For 10 crystals of four elements, the minimum direct gap and effective electron mass given below were calculated with LAK, using VASP. The crystal structures were relaxed beforehand with PBE, a different method from the one used for these values. The mean atomic mass is not a result of the calculations. It follows from the chemical formula.

```
crystal             mean atomic mass (u)  minimum direct gap (eV)  electron mass (mₑ)
MgHgTeSe (R3m)                    107.87                     0.64                 0.1
Sc4Al2GaN7 (I4mm)                  28.68                     0.95                 0.3
Y2Sc4GaN7 (R3m)                    37.53                     1.55                 0.3
BaSn2PbO6 (Amm2)                   67.79                     2.57                 0.3
ScGaSnO5 (P2/m)                    39.17                     2.90                 0.4
HfAl2PbO6 (P4/mmm)                 53.56                     3.53                 0.6
KScTi2O6 (Amm2)                    27.58                     3.76                 4.0
KNaZn2F6 (Fm-3m)                   30.68                     4.22                 0.5
LaLu2YO6 (R32)                     67.38                     4.78                 0.6
MgHfSi2O7 (C2)                     33.72                     5.53                 0.6
```

Of the crystals listed, MgHfSi2O7 has the largest minimum direct gap (5.53 eV) and MgHgTeSe the smallest (0.64 eV). Where the effective electron mass is larger, the minimum direct gap is mostly larger too. Although HfAl2PbO6 has a larger effective electron mass than KNaZn2F6 (0.6 mₑ and 0.5 mₑ), its minimum direct gap of 3.53 eV is smaller than the 4.22 eV of KNaZn2F6. The mean minimum direct gap is 3.84 eV for the 6 crystals that contain oxygen and 1.84 eV for the rest.